## Table of maximum gap near the Fermi level and maximum atomic spin moment for point defects in crystals that contain nitrogen

For 13 point defects in crystals that contain nitrogen, we report the maximum gap near the Fermi level and maximum atomic spin moment as obtained from calculations with r2SCAN, run in the unnamed code. The crystal structures used here had already been relaxed with PBE before these calculations were run.

```
crystal,crystal structure,defect,max. gap near the Fermi level (eV),max. spin moment of an atom (μB)
Si5GeN8,I-4,"B-doped, cell of 56 atoms",4.1,0.07
ZnAl6SiN8,Pm,"Al vacancy (site 1 of 4), cell of 31 atoms",2.7,0.58
BaSrCa2N2Cl2,R3m,"Se-doped, cell of 32 atoms",2.1,0.30
Y2Al2GaInN6,P1,"N vacancy (site 1 of 6), cell of 35 atoms",1.8,0.07
Sc3AlGa2N6,Cm,"C-doped, cell of 36 atoms",1.7,0.37
Si9Ge3N16,P1,"N vacancy (site 5 of 16), cell of 27 atoms",1.5,0.10
HfSi5N8,Pm,"Bi-doped, cell of 42 atoms",1.5,0.20
HfGe5N8,Pm,"C-doped, cell of 28 atoms",1.4,0.48
Si3Ge3N8,Cc,"Bi-doped, cell of 28 atoms",1.1,0.18
Mg3BN3,P6_3/mmc,"Si-doped, cell of 56 atoms",0.7,0.12
TiPN3,Amm2,"C-doped, cell of 30 atoms",0.6,0.29
YGa9In2N12,P1,"Ga vacancy (site 4 of 9), cell of 23 atoms",0.5,0.60
AlGaIn4N6,Cm,"N interstitial, cell of 37 atoms",0.3,0.28
```

No clear trend connects the maximum gap near the Fermi level with the maximum atomic spin moment here.